Maximum gap near the Fermi level, change in volume per atom and distance to the site's neighbours for a set of point defects in crystals that contain zirconium

I run PBEsol calculations in VASP for 7 point defects in crystals that contain zirconium, and the table shows the resulting maximum gap near the Fermi level, change in volume per atom and distance to the site's neighbours.

```
crystal     crystal structure                                        defect  max. gap near the Fermi level (eV)  change in volume (%)  mean distance to neighbours (Å)
ZrPtGe           half-Heusler                    Ta-doped, cell of 24 atoms                                 1.3                  -0.7                             2.57
BaSrZr2O6                Imm2                                       8.33% F                                 3.6                   1.0                             2.21
ZrHfTi2O8                  Cm                                      16.7% Pd                                 1.6                   0.5                             2.00
Zr3HfO8                  Amm2                     Y-doped, cell of 24 atoms                                 4.2                   2.1                             2.27
Zr2N2O                   Immm  25% V, +3% biaxial strain in the (100) plane                                 0.7                  -4.9                             1.99
Ba3ZrSn2O9             P4/mmm                    La-doped, cell of 30 atoms                                 1.5                   0.9                             2.87
BaZrO3       cubic perovskite                                       4.17% N                                 2.4                   0.4                             2.11
```

Crystals with a larger change in volume per atom mostly have a larger maximum gap near the Fermi level as well, though not without exception. Against this tendency, La-doped Ba3ZrSn2O9 has a larger change in volume per atom than BaZrO3 with 4.17% N (0.9 % against 0.4 %) and yet a smaller maximum gap near the Fermi level (1.5 eV against 2.4 eV).